The defect formation energy and maximum gap near the Fermi level of 16 point defects in crystals that contain sulfur were calculated with LDA in VASP and are tabulated below.

| crystal | crystal structure | defect | defect formation energy (eV) | max. gap near the Fermi level (eV) |
|---|---|---|---|---|
| Pt3Se5S | – | Pt-on-Se antisite (site 3 of 5), sheet, cell of 27 atoms | 2.3 | 1.283 |
| Cd2SeS | Pmn2_1 | Se-on-S antisite, cell of 32 atoms | 0.3 | 0.649 |
| W2MoS6 | – | Mo-on-W antisite (site 1 of 2), sheet, cell of 27 atoms | -0.2 | 1.883 |
| AlInS3 | P6_3/mmc | In interstitial, cell of 31 atoms | 2.2 | 0.319 |
| ZnGa2Se2S2 | Cmm2 | H interstitial, cell of 29 atoms | 1.4 | 1.272 |
| Mg2Zn3CdS6 | P3m1 | Zn vacancy (site 3 of 3), cell of 35 atoms | 4.3 | 1.823 |
| Ge4SN4O | Cm | N vacancy (site 2 of 2), cell of 29 atoms | 3.2 | 1.087 |
| Zn2BeS3 | P3m1 | Zn vacancy (site 1 of 2), cell of 23 atoms | 3.8 | 2.781 |
| MoS2 | – | Mo vacancy, sheet, cell of 35 atoms | 4.6 | 0.671 |
| HfSeS | – | Se vacancy, sheet, cell of 35 atoms | 2.9 | 0.845 |
| WS2 | – | W-on-S antisite, sheet, cell of 36 atoms | 5.9 | 0.895 |
| ZrS2 | – | S-on-Zr antisite, sheet, cell of 36 atoms | 8.4 | 1.179 |
| ZnIn2S4 | – | In-on-Zn antisite, sheet, cell of 28 atoms | -0.4 | 0.493 |
| ZnS | zinc blende | S vacancy, cell of 31 atoms | 3.9 | 2.366 |
| SnPbSeS | – | S-on-Se antisite, sheet, cell of 36 atoms | -0.3 | 1.125 |
| Lu2CdS4 | spinel | Cd-on-S antisite, cell of 28 atoms | 4.5 | 1.182 |

The maximum gap near the Fermi level ranges from 0.319 eV for the In interstitial in AlInS3 to 2.781 eV for the Zn vacancy in Zn2BeS3. Across the table, maximum gap near the Fermi level does not follow defect formation energy in any evident way. The maximum gap near the Fermi level averages 1.747 eV among the 5 crystals that contain zinc and 1.011 eV among the rest. The energies refer to neutral defects and to the exchange of atoms with the pure elements.